Crystals of 5 elements: effective electron mass and band gap

For 12 crystals of 5 elements, the table gives the effective electron mass and band gap calculated with vdW-DF-C09 in SIESTA 5.4.2. Structures used here come from an earlier relaxation with PBEsol.

| crystal | electron mass (mₑ) | band gap (eV) |
|---|---|---|
| Tl2SnPbIBr5 (Pmmm) | 0.1 | 0.530 |
| K2SnPbIBr5 (Pmmm) | 0.1 | 0.642 |
| Rb2SnPbIBr5 (Pmmm) | 0.1 | 0.674 |
| Y2Sc2AlGaN6 (C2) | 0.3 | 0.699 |
| BaNaZrBiO6 (F-43m) | 0.3 | 1.249 |
| SrZrSnPbO6 (I-4) | 0.4 | 3.298 |
| Ca2MgP2H4O10 (P-1) | 0.5 | 5.609 |
| Ag2H6SeSO10 (P1) | 0.6 | 1.640 |
| ZrHfTiGeO8 (Pm) | 0.8 | 1.828 |
| Li2H6SeSO10 (P1) | 0.9 | 4.011 |
| Na2H6SeSO10 (P1) | 0.9 | 3.973 |
| YTaSiGeO8 (I-4) | 1.9 | 3.398 |

As a rule, a larger band gap goes with a larger effective electron mass in this table, though not in every case. Not every pair follows this. For Ca2MgP2H4O10, the band gap is larger than for YTaSiGeO8 (5.609 eV against 3.398 eV), but the effective electron mass is smaller (0.5 mₑ against 1.9 mₑ). Of all entries, Ca2MgP2H4O10 has the largest band gap, at 5.609 eV, and Tl2SnPbIBr5 the smallest, at 0.530 eV.

Calculations of this kind do not show whether all of these crystals can be made, and some of them exist only on paper.